### Computed maximum shift of a host atom, maximum gap near the Fermi level, defect formation energy and maximum atomic spin moment for hydrogen interstitials

This table covers 7 hydrogen interstitials. Its columns give the maximum shift of a host atom, maximum gap near the Fermi level, defect formation energy and maximum atomic spin moment, computed with PBE using the unnamed plane-wave code.

```
crystal     crystal structure                            defect  max. shift of a host atom (Å)  max. gap near the Fermi level (eV)  defect formation energy (eV)  max. spin moment of an atom (μB)
AlN                  wurtzite  H interstitial, cell of 37 atoms                           0.04                                 1.7                         2.860                             0.431
C                     diamond  H interstitial, cell of 33 atoms                           0.36                                 1.2                         5.034                             0.124
GeC                  wurtzite  H interstitial, cell of 49 atoms                           0.45                                 1.5                         2.862                             0.065
GeC7                    P-43m  H interstitial, cell of 65 atoms                           0.47                                 1.0                         2.179                             0.245
MnS                      R-3m  H interstitial, cell of 29 atoms                           0.48                                 0.5                         1.603                             4.075
Cs4PtIrF12              P-3m1  H interstitial, cell of 37 atoms                           0.67                                 0.4                         0.034                             0.374
TiO2                   P3_121  H interstitial, cell of 28 atoms                           0.73                                 3.4                         1.086                             0.155
```

In the table, the H interstitial in TiO2 has the largest maximum shift of a host atom. That value is 0.73 Å. At the other end sits the H interstitial in AlN, with 0.04 Å. Put the maximum shift of a host atom next to the defect formation energy. Where the maximum shift of a host atom is larger, the defect formation energy is mostly lower. Not every pair follows this. For the H interstitial in C, the maximum shift of a host atom is 0.36 Å, above the 0.04 Å of the H interstitial in AlN. But the defect formation energy of the H interstitial in C is 5.034 eV, which is higher than the 2.860 eV of the H interstitial in AlN. The defects carry no charge. Their energies are given for exchange of atoms with the pure elements.